# Computed change in volume per atom and density of states near the Fermi level for zirconium-doped crystals

The table that follows reports the change in volume per atom and density of states near the Fermi level of 20 zirconium-doped crystals, each calculated with r2SCAN in VASP 6.6.1.

```
crystal      crystal structure                      defect  change in volume (%)  DOS within 0.4 eV of the Fermi level (states/eV per atom)
TiMo                 CsCl type  Zr-doped, cell of 32 atoms                 1.171                                                       1.47
Ti2TaNbRu4                R-3m  Zr-doped, cell of 32 atoms                 0.609                                                       0.94
NbRh                    P4/mmm  Zr-doped, cell of 32 atoms                 0.785                                                       0.83
ScRu                 CsCl type  Zr-doped, cell of 32 atoms                 0.343                                                       0.83
TiIr3               Cu3Au type  Zr-doped, cell of 32 atoms                 1.057                                                       0.71
TiNbAl5Cu               P4/mmm  Zr-doped, cell of 32 atoms                 1.770                                                       0.64
NbWC                    P4/nmm  Zr-doped, cell of 24 atoms                 1.133                                                       0.43
HfTi2N3                 I4/mmm  Zr-doped, cell of 30 atoms                 0.388                                                       0.38
Au                         fcc  Zr-doped, cell of 27 atoms                 0.903                                                       0.37
LaAl6                   P4/nbm  Zr-doped, cell of 28 atoms                -3.689                                                       0.29
HfTiCN                     R3m  Zr-doped, cell of 28 atoms                 0.370                                                       0.28
HfTa2C3                 I4/mmm  Zr-doped, cell of 30 atoms                 0.326                                                       0.28
TaSi2                   P6_422  Zr-doped, cell of 27 atoms                 1.431                                                       0.27
HfNbC2                  P4/mmm  Zr-doped, cell of 32 atoms                 0.316                                                       0.26
HfTaNbC3                  P3m1  Zr-doped, cell of 24 atoms                 1.240                                                       0.26
TiTa2NbAl12               Pmmm  Zr-doped, cell of 32 atoms                 1.325                                                       0.26
TiRu                 CsCl type  Zr-doped, cell of 32 atoms                 1.287                                                       0.25
ThB6                     Pm-3m  Zr-doped, cell of 28 atoms                 0.076                                                       0.23
Hf2CN                     R-3m  Zr-doped, cell of 28 atoms                 0.367                                                       0.21
YCuAsP                  P4/nmm  Zr-doped, cell of 32 atoms                -1.398                                                       0.17
```

The density of states near the Fermi level ranges from 0.17 states/eV per atom for Zr-doped YCuAsP up to 1.47 states/eV per atom for Zr-doped TiMo. No clear connection between the density of states near the Fermi level and the change in volume per atom emerges from these values.